**Minimum direct gap and effective hole mass of crystals that contain arsenic**

Below are minimum direct gap and effective hole mass of 13 crystals that contain arsenic, calculated with LDA using GPAW. The structures were relaxed with PBEsol beforehand.

| crystal | minimum direct gap (eV) | hole mass (mₑ) |
|---|---|---|
| Al3Sb2As (P3m1) | 0.3 | 0.164 |
| AlGaInAs3 (Cm) | 0.4 | 0.075 |
| AlIn4As2P3 (Cm) | 0.5 | 0.100 |
| Ga3AlAs4 (P3m1) | 0.6 | 0.108 |
| Al4Sb2AsP (I-42m) | 0.6 | 0.207 |
| Al4SbAs2P (Pmm2) | 0.7 | 0.350 |
| Ga5As3P2 (Imm2) | 0.8 | 0.119 |
| BaCdAsF (P4/nmm) | 0.8 | 0.333 |
| B3SbAsP (Cm) | 1.1 | 0.256 |
| K4Ag2BiAs (Amm2) | 1.1 | 1.452 |
| Al4As3P (Pc) | 1.3 | 0.252 |
| Na2SnAs2S6 (P-3) | 1.4 | 1.056 |
| Al7Ga2As6P3 (Cm) | 1.6 | 0.229 |

The largest minimum direct gap belongs to Al7Ga2As6P3 (1.6 eV) and the smallest to Al3Sb2As (0.3 eV). A larger effective hole mass usually goes with a larger minimum direct gap. Al4SbAs2P breaks the pattern relative to Al7Ga2As6P3, with a larger effective hole mass (0.350 mₑ vs 0.229 mₑ) but a smaller minimum direct gap (0.7 eV vs 1.6 eV). A further case is Al3Sb2As, whose effective hole mass of 0.164 mₑ is larger than the 0.100 mₑ of AlIn4As2P3, even though its minimum direct gap of 0.3 eV is smaller than the 0.5 eV of AlIn4As2P3.